This table covers 19 crystals of two elements. It gives their mean nearest-neighbour distance and formation energy, calculated with SevenNet-l3i5+D3(BJ). The program was SevenNet 0.13.0. The mean atomic mass is not a calculated result. It follows from the formula.

| crystal | mean nearest-neighbour distance (Å) | mean atomic mass (u) | formation energy (eV/atom) |
|---|---|---|---|
| TiO2 (rutile) | 1.96 | 26.62 | −3.053 |
| CaF2 (Pnma) | 2.32 | 26.02 | −4.010 |
| CdI2 (CdI2 type) | 3.00 | 122.07 | −0.863 |
| WS2 (R3m) | 2.41 | 82.65 | −0.969 |
| Al2O3 (Pbcn) | 1.87 | 20.39 | −3.024 |
| Ta2O5 (Pbam) | 1.87 | 63.13 | −2.721 |
| HfO2 (CdI2 type) | 2.10 | 70.16 | −3.354 |
| Al2O3 (R3m) | 1.87 | 20.39 | −3.010 |
| In2O3 (Pbcn) | 2.16 | 55.53 | −1.631 |
| CdF2 (P-3m1) | 2.31 | 50.14 | −2.187 |
| H2O (C222_1) | 1.08 | 6.00 | −1.029 |
| PBr3 (P6_3) | 2.25 | 67.67 | −0.575 |
| SnS2 (I-42d) | 2.42 | 60.94 | −0.423 |
| ZnS (wurtzite) | 2.33 | 48.72 | −0.871 |
| InAs (zinc blende) | 2.65 | 94.87 | −0.170 |
| CaF2 (Pmc2_1) | 2.27 | 26.02 | −3.857 |
| Ge3N4 (Fd-3m) | 1.93 | 39.13 | −0.130 |
| GeO2 (P4_12_12) | 1.76 | 34.88 | −1.639 |
| Sb2S3 (Pnma) | 2.55 | 67.94 | −0.392 |

As a rule, the mean nearest-neighbour distance is larger where the mean atomic mass is higher. The rule is not strict. An exception: Ta2O5 has a higher mean atomic mass than CaF2 (Pnma) (63.13 u against 26.02 u). Its mean nearest-neighbour distance is smaller all the same (1.87 Å against 2.32 Å). HfO2 is also an exception. Its mean atomic mass is higher than that of ZnS, 70.16 u against 48.72 u. Yet its mean nearest-neighbour distance is smaller: 2.10 Å against 2.33 Å. Of all entries, CdI2 has the largest mean nearest-neighbour distance: 3.00 Å. At the other end is H2O, with 1.08 Å.